Computed band gap and ionisation energy of films with (100) faces

All values in this table were calculated with LDA, using CP2K 2026.2. It covers the band gap and ionisation energy of 13 films with (100) faces.

```json
[
  {"crystal": "GeSnTe2(100)", "crystal structure": "–", "film": "12 Å, Sn at the surface", "band gap (eV)": 0.270, "ionisation energy (eV)": 4.088},
  {"crystal": "Sc2GeTe3Se(100)", "crystal structure": "Imm2", "film": "8.6 Å", "band gap (eV)": 0.315, "ionisation energy (eV)": 4.816},
  {"crystal": "Sc2GeTe2Se2(100)", "crystal structure": "Imm2", "film": "5.6 Å", "band gap (eV)": 0.474, "ionisation energy (eV)": 4.886},
  {"crystal": "SiGe4(100)", "crystal structure": "C2/m", "film": "17.1 Å, H-capped", "band gap (eV)": 0.799, "ionisation energy (eV)": 4.272},
  {"crystal": "Sc2GeS4(100)", "crystal structure": "I-4m2", "film": "5.2 Å", "band gap (eV)": 0.857, "ionisation energy (eV)": 5.123},
  {"crystal": "Si2Ge2SnC(100)", "crystal structure": "Imm2", "film": "3.6 Å", "band gap (eV)": 0.934, "ionisation energy (eV)": 4.990},
  {"crystal": "Zn5TeS4(100)", "crystal structure": "I-4m2", "film": "5.8 Å", "band gap (eV)": 1.202, "ionisation energy (eV)": 5.075},
  {"crystal": "SiGe5(100)", "crystal structure": "Imm2", "film": "6.0 Å, H-capped", "band gap (eV)": 1.494, "ionisation energy (eV)": 4.305},
  {"crystal": "HgSO4(100)", "crystal structure": "Pmn2_1", "film": "6.6 Å", "band gap (eV)": 1.615, "ionisation energy (eV)": 7.723},
  {"crystal": "Si3Ge(100)", "crystal structure": "Pmn2_1", "film": "3.9 Å, H-capped", "band gap (eV)": 2.118, "ionisation energy (eV)": 4.969},
  {"crystal": "Al3AsP2(100)", "crystal structure": "Pmn2_1", "film": "3.9 Å", "band gap (eV)": 2.144, "ionisation energy (eV)": 6.064},
  {"crystal": "SiGeO4(100)", "crystal structure": "P-42_1m", "film": "4.3 Å", "band gap (eV)": 3.380, "ionisation energy (eV)": 9.034},
  {"crystal": "Al2O3(100)", "crystal structure": "C2/m", "film": "17.4 Å", "band gap (eV)": 4.546, "ionisation energy (eV)": 7.045}
]
```

- Of all entries, Al2O3(100) had the largest band gap (4.546 eV) and GeSnTe2(100) the smallest (0.270 eV).
- In most cases, the crystals with the higher ionisation energy also showed the larger band gap.
- Against the tendency, Sc2GeS4(100) shows a higher ionisation energy than SiGe5(100) (5.123 eV vs. 4.305 eV), while its band gap is smaller (0.857 eV vs. 1.494 eV).